The table lists the calculated ionisation energy, minimum direct gap and electron affinity of 14 films that contain oxygen, obtained at the LDA level with SIESTA. All crystal structures had been relaxed beforehand using r2SCAN.

```
crystal           crystal structure    film  ionisation energy (eV)  minimum direct gap (eV)  electron affinity (eV)
ZrO2(101)                  P4_2/nmc  14.7 Å                   6.914                      3.6                    3.43
Ag2SO4(010)                    Fddd   5.7 Å                   6.523                      1.4                    5.13
ScInO3(11-20)                   R3m   5.1 Å                   6.123                      2.0                    4.26
TaAlO4(100)                    C2/m   5.8 Å                   7.881                      4.3                    3.75
ZrTiO4(110)                    C2/m   7.4 Å                   7.311                      3.3                    4.11
IrO2(110)                  I4_1/amd   5.5 Å                   5.811                      0.2                    5.65
TaRhO4(110)                  I4_1md   4.7 Å                   7.331                      0.9                    6.65
SiO2(100)                    rutile   6.3 Å                   8.952                      4.7                    4.30
GeO2(101)                    rutile   9.7 Å                   7.486                      1.4                    6.08
Al2O3(11-20)                    R3m   4.5 Å                   6.729                      3.1                    3.89
ScInCu2O4(11-20)              P-3m1   6.5 Å                   4.935                      0.7                    4.24
Ge2SnO6(001)                   C2/c  10.6 Å                   7.322                      1.2                    6.25
Ga2O3(100)                     C2/m  17.9 Å                   7.290                      2.1                    5.22
Ge2N2O(110)                  Cmc2_1   9.8 Å                   6.694                      2.2                    4.68
```

Among these crystals, TaRhO4(110) had the largest electron affinity, at 6.65 eV, and ZrO2(101) the smallest, at 3.43 eV. Where the minimum direct gap was larger, the electron affinity was usually smaller. The tendency did not hold for Ga2O3(100) and ScInCu2O4(11-20). Although Ga2O3(100) had the larger minimum direct gap, 2.1 eV against 0.7 eV, its electron affinity was larger (5.22 eV against 4.24 eV). Among the 3 crystals that contain germanium, the electron affinity averaged 5.67 eV, against 4.60 eV among the rest.